We calculated the band gap, effective electron mass and effective hole mass of 6 crystals that contain caesium with PW91 in FLEUR. The results are collected in the table. The geometries were taken from an earlier relaxation with PBE. Mean atomic masses are obtained from the chemical formula, not from the calculations.

```
crystal            structure  mean atomic mass (u)  band gap (eV)  electron mass (mₑ)  hole mass (mₑ)
CsKAgSbCl6             F-43m                  61.4            1.3                0.35            0.42
Cs2SnPbCl6            P4/mmm                  80.4            1.5                0.25            0.16
CsPbI3      cubic perovskite                 144.2            1.5                0.18            0.16
CsPbBr3     cubic perovskite                 116.0            1.8                0.23            0.18
CsPbCl3     cubic perovskite                  89.3            2.2                0.29            0.22
CsPbF3      cubic perovskite                  79.4            3.0                0.45            0.38
```

In general, the effective electron mass is smaller where the mean atomic mass is higher. CsPbCl3 does not follow this tendency: its mean atomic mass is higher than that of Cs2SnPbCl6 (89.3 u compared with 80.4 u), yet its effective electron mass is larger (0.29 mₑ compared with 0.25 mₑ). Along CsPbF3 0.45 mₑ, CsPbCl3 0.29 mₑ, CsPbBr3 0.23 mₑ, CsPbI3 0.18 mₑ, where a single element moves down its group, the effective electron mass drops at each step. A similar mean atomic mass does not imply a similar effective electron mass: Cs2SnPbCl6 and CsPbF3 have 80.4 u and 79.4 u in the first, but 0.25 mₑ and 0.45 mₑ in the second.